Computed mean nearest-neighbour distance and formation energy for crystals of space group C2/m

The mean nearest-neighbour distance and formation energy shown here for 8 crystals of space group C2/m come from MACE-MPA-0 calculations run in MACE.

```
crystal    mean nearest-neighbour distance (Å)  formation energy (eV/atom)
HfSi3O8                                   1.82                      -2.909
GaInAg2O4                                 2.08                      -1.256
Pt4SiGe                                   2.47                      -0.386
ZrTiSi4                                   2.52                      -0.590
Ba2SrSi6                                  2.70                      -0.353
W4Mo3                                     2.74                       0.003
Hg2Pb3S5                                  2.79                      -0.298
Hg2Pb3Se5                                 2.92                      -0.350
```

- At 0.003 eV/atom, the formation energy of W4Mo3 is the highest formation energy here. The lowest formation energy is that of HfSi3O8, at -2.909 eV/atom.
- Crystals with a larger mean nearest-neighbour distance tend to have a higher formation energy as well.
- Compare Hg2Pb3Se5 with W4Mo3. Although the mean nearest-neighbour distance of Hg2Pb3Se5 is larger (2.92 Å against 2.74 Å), its formation energy is lower, at -0.350 eV/atom against 0.003 eV/atom.